Calculated minimum direct gap, lattice parameter a and density of crystals of space group P3_121

The table below lists the minimum direct gap, lattice parameter a and density of 8 crystals of space group P3_121, all calculated with PBEsol in the unnamed code.

| crystal | minimum direct gap (eV) | a (Å) | density (g/cm³) |
|---|---|---|---|
| GaPO4 | 4.7 | 4.923 | 3.52 |
| SnO2 | 1.8 | 5.255 | 5.01 |
| SiO2 | 6.0 | 4.951 | 2.59 |
| CdS | 1.0 | 4.010 | 5.49 |
| Se | 0.4 | 4.039 | 5.44 |
| GeO2 | 3.4 | 4.990 | 4.25 |
| TiO2 | 3.5 | 5.706 | 2.25 |
| S | 2.2 | 4.420 | 2.15 |

In most cases, a crystal with a higher density has a smaller minimum direct gap. Compared with S, GaPO4 has the higher density (3.52 g/cm³ against 2.15 g/cm³). Even so, its minimum direct gap is larger: 4.7 eV against 2.2 eV.

The minimum direct gap decreases steadily through SiO2 6.0 eV, GeO2 3.4 eV, SnO2 1.8 eV, where a single element descends its group. SiO2 has the largest minimum direct gap in the table, 6.0 eV, and Se the smallest minimum direct gap, 0.4 eV.